The table lists the elastic constant C13, density and volume per atom of 15 crystals of space group P3m1, calculated with PET-MAD-S 1.6+D3(BJ) in UPET 0.3.1. Unlike the other columns, the mean atomic mass is derived from the formula rather than calculated.

| crystal | C13 (GPa) | density (g/cm³) | volume per atom (Å³) | mean atomic mass (u) |
|---|---|---|---|---|
| AlBPN | 55 | 3.0 | 11.349 | 20.69 |
| MgGeN2 | 57 | 4.4 | 11.805 | 31.24 |
| AlGa2P3 | 39 | 3.6 | 20.074 | 43.23 |
| Mg3SbP | 28 | 3.4 | 22.151 | 45.13 |
| CsRbSnF6 | 18 | 4.7 | 17.701 | 50.12 |
| YGaP2 | 49 | 3.6 | 25.313 | 55.14 |
| Zn3CdSeS3 | 44 | 4.7 | 21.365 | 60.46 |
| GeSnSeS3 | 11 | 4.6 | 22.096 | 61.08 |
| AlGa2As3 | 32 | 4.8 | 22.488 | 65.20 |
| Zn2TeSe | 32 | 5.6 | 25.162 | 84.33 |
| Ga7InTe3Se5 | 10 | 5.3 | 27.188 | 86.28 |
| AlGa2Sb3 | 27 | 5.1 | 28.630 | 88.62 |
| Al3Ga5Te8 | 8 | 4.9 | 30.516 | 90.65 |
| PTeI | 10 | 5.3 | 29.621 | 95.16 |
| Hf2Se3S | 11 | 7.1 | 24.340 | 104.33 |

Where the elastic constant C13 is higher, the mean atomic mass is usually lower. AlGa2As3 departs from this trend. Its elastic constant C13 is higher than that of CsRbSnF6 (32 GPa against 18 GPa), yet its mean atomic mass is higher (65.20 u against 50.12 u). In the series AlGa2P3 39 GPa, AlGa2As3 32 GPa, AlGa2Sb3 27 GPa, the elastic constant C13 falls at each step down the group. The elastic constant C13 is highest for MgGeN2 (57 GPa) and lowest for Al3Ga5Te8 (8 GPa). Crystals that contain tellurium, 4 in number, have a mean elastic constant C13 of 15 GPa, whereas the others have one of 34 GPa.